**Results for crystals that contain silicon: volume per atom, net spin moment per atom and formation energy**

The table lists volume per atom, net spin moment per atom and formation energy for 10 crystals that contain silicon, calculated with PBE+U in VASP 6.6.1. The mean atomic mass follows from the chemical formula and is therefore not an output of the calculations.

\begin{tabular}{lrrrrr}
\hline
crystal & structure & volume per atom (Å³) & net moment per atom (μB) & formation energy (eV/atom) & mean atomic mass (u) \\
\hline
GdAu9Si2 & I4\_1/amd & 18.9 & 0.0 & -0.173 & 165.5 \\
Eu4Si3GeSn2 & Amm2 & 26.0 & 0.0 & -0.494 & 100.2 \\
GdFe2Ni6Si3 & C2/c & 12.5 & 0.2 & -0.496 & 58.8 \\
Gd2AuSi2Ge & Fmmm & 20.9 & 0.0 & -0.720 & 106.7 \\
K4MnSi2O7 & P-1 & 17.8 & 0.4 & -2.537 & 27.1 \\
Li5FeSi2O8 & C2 & 10.8 & 0.3 & -2.654 & 17.2 \\
V2SiO5 & Cmc2\_1 & 11.0 & 0.0 & -2.703 & 26.2 \\
SrMnSi2O7 & Cmcm & 12.7 & 0.3 & -2.824 & 28.2 \\
RbVSi3O9 & P-6c2 & 13.9 & 0.0 & -2.906 & 26.0 \\
Sr2VSi2O8 & P4bm & 14.1 & 0.1 & -3.201 & 31.6 \\
\hline
\end{tabular}

Formation energy ranges from −3.201 eV/atom for Sr2VSi2O8 to −0.173 eV/atom for GdAu9Si2. Crystals with a higher mean atomic mass mostly have a higher formation energy as well. Compare Sr2VSi2O8 (mean atomic mass 31.6 u, formation energy −3.201 eV/atom) with Li5FeSi2O8 (mean atomic mass 17.2 u, formation energy −2.654 eV/atom). Here the crystal with the higher mean atomic mass has the lower formation energy.